## Films with (110) faces that contain platinum: net spin moment per atom and density of states near the Fermi level

The following table contains calculated net spin moment per atom and density of states near the Fermi level for 11 films with (110) faces that contain platinum. The calculations used PBE as implemented in GPAW.

| crystal | crystal structure | film | net moment per atom (μB) | DOS within 0.2 eV of the Fermi level (states/eV per atom) |
|---|---|---|---|---|
| Mn3Pt5Re2Sb5(110) | – | 11 Å, Re at the surface | 1.06 | 0.496 |
| CoPtMo2Si2(110) | – | 8 Å, Pt at the surface | 0.15 | 0.534 |
| CoCuAuPt(110) | Pmm2 | 8.9 Å | 0.58 | 0.827 |
| Fe2NiPt(110) | Pmmm | 8.6 Å | 1.70 | 0.881 |
| Fe2PdPt(110) | P4/mmm | 5.8 Å | 1.75 | 0.922 |
| FeCoPt2(110) | Pmmm | 4.4 Å | 1.50 | 1.051 |
| MnGaFePt(110) | F-43m | 6.3 Å | 1.52 | 1.099 |
| Co2PdPt(110) | Pmmm | 6.5 Å | 1.21 | 1.131 |
| AlCo2Pt(110) | – | 8 Å, Pt at the surface | 0.78 | 1.227 |
| FeNiPt2(110) | P4/mmm | 3.8 Å | 1.24 | 1.303 |
| NiPt(110) | P4/mmm | 5.8 Å | 0.60 | 1.656 |

NiPt(110) has the highest density of states near the Fermi level in the table, 1.656 states/eV per atom. The lowest value, 0.496 states/eV per atom, belongs to Mn3Pt5Re2Sb5(110). For these crystals, the net spin moment per atom and the density of states near the Fermi level appear unrelated. The mean density of states near the Fermi level is 1.280 states/eV per atom for the 3 crystals that contain nickel and 0.911 states/eV per atom for the rest.